Below are calculated maximum atomic spin moment and gap between filled and empty levels for 9 point defects in crystals that contain yttrium. The values come from PBEsol calculations run in the unnamed code.

| crystal | crystal structure | defect | max. spin moment of an atom (μB) | gap between filled and empty levels (eV) |
|---|---|---|---|---|
| LuYTa2O8 | C2 | middle pair of N dopants, cell of 24 atoms | 1.08 | 0.3 |
| LuYO2F2 | R3m | Se-doped, cell of 24 atoms | 0.56 | 0.0 |
| Y2TaNbO8 | P1 | N-doped, cell of 24 atoms | 0.47 | 0.4 |
| YCd2BiBr2O4 | Pm | 12.5% S | 0.37 | 0.2 |
| Y6AlInN8 | C2/m | 6.25% C | 0.34 | 0.1 |
| Y2ScInN4 | Cm | 25% Ba | 0.27 | 0.0 |
| Y2ZnNiO6 | R-3 | Al-doped, cell of 40 atoms | 0.25 | 0.0 |
| YSc3AlN5 | Cm | Sc vacancy (site 1 of 3), cell of 49 atoms | 0.19 | 0.0 |
| YAlO3 | R32 | Mg-doped, cell of 40 atoms | 0.08 | 0.0 |

LuYTa2O8 (middle pair of N dopants) has the largest maximum atomic spin moment in the table (1.08 μB), and Mg-doped YAlO3 has the smallest maximum atomic spin moment (0.08 μB). Across the table, gap between filled and empty levels and maximum atomic spin moment largely rise together. Y6AlInN8 with 6.25% C and Se-doped LuYO2F2 do not follow this: Y6AlInN8 with 6.25% C has the larger gap between filled and empty levels (0.1 eV against 0.0 eV), but its maximum atomic spin moment is smaller (0.34 μB against 0.56 μB). The 3 crystals that contain aluminium have a mean maximum atomic spin moment of 0.20 μB. For the others, the mean is 0.50 μB.